**Crystals of three elements compared by minimum optical phonon frequency, transverse speed of sound, elastic constant C33 and maximum zone-centre phonon frequency without LO shift**

We calculate the minimum optical phonon frequency, transverse speed of sound, elastic constant C33 and maximum zone-centre phonon frequency without LO shift of 8 crystals of three elements with PET-OMat-S in UPET and collect the values in the table below.

```json
[
  {"crystal": "ZrAlC2", "structure": "P4/mmm", "min. optical phonon at Γ (cm⁻¹)": 184.39, "transverse speed of sound (km/s)": 4.64, "C33 (GPa)": 304, "max. phonon at Γ, no LO shift (cm⁻¹)": 659},
  {"crystal": "TaVCo2", "structure": "P4/mmm", "min. optical phonon at Γ (cm⁻¹)": 112.53, "transverse speed of sound (km/s)": 2.45, "C33 (GPa)": 288, "max. phonon at Γ, no LO shift (cm⁻¹)": 252},
  {"crystal": "CoNi2Ru", "structure": "R-3m", "min. optical phonon at Γ (cm⁻¹)": 101.82, "transverse speed of sound (km/s)": 3.25, "C33 (GPa)": 382, "max. phonon at Γ, no LO shift (cm⁻¹)": 266},
  {"crystal": "TiAlCu", "structure": "P3m1", "min. optical phonon at Γ (cm⁻¹)": 92.65, "transverse speed of sound (km/s)": 2.45, "C33 (GPa)": 220, "max. phonon at Γ, no LO shift (cm⁻¹)": 291},
  {"crystal": "MgCuP", "structure": "P6_3/mmc", "min. optical phonon at Γ (cm⁻¹)": 71.24, "transverse speed of sound (km/s)": 2.55, "C33 (GPa)": 119, "max. phonon at Γ, no LO shift (cm⁻¹)": 324},
  {"crystal": "PdPtSi", "structure": "P-62m", "min. optical phonon at Γ (cm⁻¹)": 42.57, "transverse speed of sound (km/s)": 2.05, "C33 (GPa)": 208, "max. phonon at Γ, no LO shift (cm⁻¹)": 386},
  {"crystal": "MgZn4Te5", "structure": "R3m", "min. optical phonon at Γ (cm⁻¹)": 24.54, "transverse speed of sound (km/s)": 1.85, "C33 (GPa)": 75, "max. phonon at Γ, no LO shift (cm⁻¹)": 274},
  {"crystal": "AlGa2Bi3", "structure": "P6_3mc", "min. optical phonon at Γ (cm⁻¹)": 19.30, "transverse speed of sound (km/s)": 1.73, "C33 (GPa)": 75, "max. phonon at Γ, no LO shift (cm⁻¹)": 266}
]
```

Crystals with a higher minimum optical phonon frequency mostly have a higher elastic constant C33 as well. ZrAlC2 and CoNi2Ru go against this tendency: ZrAlC2 has the higher minimum optical phonon frequency (184.39 cm⁻¹ against 101.82 cm⁻¹), yet its elastic constant C33 is lower (304 GPa against 382 GPa).